Below are elastic constant C12, shear modulus and elastic constant C13 for 9 crystals of space group R-3m that contain nitrogen. These are calculated values, obtained with PET-OMat-S in UPET.

```
crystal,C12 (GPa),shear modulus (GPa),C13 (GPa)
ZrMoN2,289,74,188
Ti3Mo2N5,194,112,246
VMoN2,193,89,271
ZrNb4N5,188,86,232
TiNb3N4,167,98,246
Zr2Hf2NbN5,153,131,184
HfTi2V2N5,146,141,173
InAlN2,126,118,69
Y4InN5,90,97,76
```

In most cases, the crystal with the higher elastic constant C13 also has the higher elastic constant C12. The tendency does not hold for TiNb3N4 and ZrMoN2. Here TiNb3N4 has the higher elastic constant C13, 246 GPa against 188 GPa, but a lower elastic constant C12, 167 GPa against 289 GPa. Splitting the table, the 3 crystals that contain molybdenum average 235 GPa in elastic constant C13. The others average 163 GPa. Of all crystals listed, VMoN2 has the highest elastic constant C13 (271 GPa) and InAlN2 the lowest (69 GPa).